Using PBE+D2 as implemented in Quantum ESPRESSO, we obtain the band gap, mean nearest-neighbour distance and formation energy of 10 crystals that contain nitrogen, shown in the table.

| crystal | band gap (eV) | mean nearest-neighbour distance (Å) | formation energy (eV/atom) |
|---|---|---|---|
| MoN (rock salt) | 0.00 | 2.1612 | -0.173 |
| YAl3N4 (Pmmm) | 1.69 | 2.0810 | -1.188 |
| YInN2 (P4/mmm) | 0.00 | 2.3998 | -0.798 |
| SrTiN2 (P4/nmm) | 0.84 | 2.0646 | -1.575 |
| ZnSiN2 (P3m1) | 0.73 | 1.7853 | -0.567 |
| SrGeN2 (P4/nmm) | 0.00 | 2.0418 | -0.557 |
| MoN (P6_3mc) | 0.00 | 2.1324 | -0.562 |
| YAlN2 (P4/mmm) | 0.33 | 2.2909 | -1.121 |
| Y2ScInN4 (I-4m2) | 0.83 | 2.3197 | -1.325 |
| ScAl2InN4 (I-4m2) | 1.96 | 2.0397 | -0.970 |

The band gap mostly decreases as the formation energy increases: a higher formation energy usually comes with a smaller band gap. The tendency does not hold for ScAl2InN4 and Y2ScInN4. With a formation energy of -0.970 eV/atom, ScAl2InN4 exceeds Y2ScInN4 (-1.325 eV/atom) in this respect, but its band gap of 1.96 eV is larger than that of Y2ScInN4, which is 0.83 eV.

Of all crystals listed, MoN (rock salt) shows the highest formation energy, at -0.173 eV/atom, while SrTiN2 shows the lowest, at -1.575 eV/atom. The mean formation energy is -1.108 eV/atom among the 4 crystals that contain yttrium and -0.734 eV/atom among the others.